Calculated mean nearest-neighbour distance and surface energy of films that contain indium

We report the mean nearest-neighbour distance and surface energy of 20 films that contain indium, calculated at the SevenNet-l3i5 level with SevenNet.

| crystal | crystal structure | film | mean nearest-neighbour distance (Å) | surface energy (J/m²) |
|---|---|---|---|---|
| Al3In2As3P2(11-20) | R3m | 8.2 Å | 2.4526 | 0.58 |
| In2CoNi(110) | P4/mmm | 4.4 Å | 2.6989 | 0.82 |
| In2SbP(11-20) | R-3m | 4.0 Å | 2.6609 | 0.33 |
| AlInSbP(11-20) | R3m | 8.4 Å | 2.5182 | 0.31 |
| InN(001) | rock salt | 18.6 Å | 2.3281 | 0.62 |
| In2Ni(101) | I4/mcm | 8.4 Å | 2.6237 | 0.55 |
| ScGa2InO6(10-10) | P-3m1 | 5.7 Å | 1.9612 | 0.77 |
| Zr2InNi2(100) | P4/mbm | 3.6 Å | 2.6072 | 1.49 |
| Cr2In(110) | I4/mmm | 8.5 Å | 2.4722 | 1.60 |
| GaInSbAs(11-20) | P3m1 | 8.7 Å | 2.5628 | 0.40 |
| GaInBi2(001) | P4_2/nmc | 19.7 Å | 3.0141 | 0.12 |
| AlGa2InP4(010) | Cm | 9.9 Å | 2.3797 | 0.63 |
| InAs(110) | zinc blende | 8.6 Å | 2.6698 | 0.41 |
| GaInCu2O4(11-20) | P-3m1 | 4.7 Å | 1.8791 | 0.74 |
| InSn(010) | C2/m | 6.6 Å | 3.1215 | 0.21 |
| AlInTeC(11-20) | R3m | 7.2 Å | 2.2229 | 0.51 |
| InCu3O2(0001) | R-3m | 9.7 Å | 1.9268 | 0.19 |
| GaInO3(100) | C2/m | 12.7 Å | 1.9272 | 0.37 |
| LaInCu2(110) | Heusler | 9.6 Å | 2.7665 | 0.68 |
| Sc3In2N5(100) | C2/m | 18.4 Å | 2.2073 | 1.54 |

The tabulated values show no consistent link between mean nearest-neighbour distance and surface energy. Nearly the same mean nearest-neighbour distance (2.5182 Å, 2.4722 Å) does not imply similar surface energy, as AlInSbP(11-20) (0.31 J/m²) and Cr2In(110) (1.60 J/m²) show.